## Crystals that contain lithium: density and volume per atom

For 8 crystals that contain lithium, we calculated density and volume per atom with PBEsol, using the unnamed code. The results are given in the following table. The mean atomic mass requires no calculation of the crystal. It is obtained from the formula alone.

| crystal | mean atomic mass (u) | density (g/cm³) | volume per atom (Å³) |
|---|---|---|---|
| Sr2LiPt (Cm) | 94.3 | 5.0 | 31.47 |
| LiCd3 (Cu3Au type) | 86.0 | 7.4 | 19.31 |
| LiAgAuSn (F-43m) | 107.6 | 10.2 | 17.54 |
| LiAu2 (CdI2 type) | 133.6 | 14.1 | 15.74 |
| LiZn (Fd-3m) | 36.2 | 4.3 | 13.90 |
| LiCrF4 (P2/m) | 22.5 | 3.5 | 10.73 |
| Li3Co4Ni2Ge3 (Imm2) | 49.3 | 7.7 | 10.64 |
| NaLi4F5 (I4/mmm) | 14.6 | 2.6 | 9.14 |

- There is a general tendency for the mean atomic mass to be higher in crystals whose density is higher.
- Not every pair follows the rule. For Li3Co4Ni2Ge3 the density is 7.7 g/cm³ and for Sr2LiPt it is 5.0 g/cm³, yet the mean atomic mass of Li3Co4Ni2Ge3 (49.3 u) is lower than that of Sr2LiPt (94.3 u).
- The lower density of Sr2LiPt comes entirely from the room its atoms occupy. Its volume per atom is 31.47 Å³, whereas that of Li3Co4Ni2Ge3 is 10.64 Å³, and this more than offsets the heavier atoms of Sr2LiPt, because density is mean atomic mass divided by volume per atom.
- Of all entries, NaLi4F5 shows the lowest density, 2.6 g/cm³, and LiAu2 the highest, 14.1 g/cm³.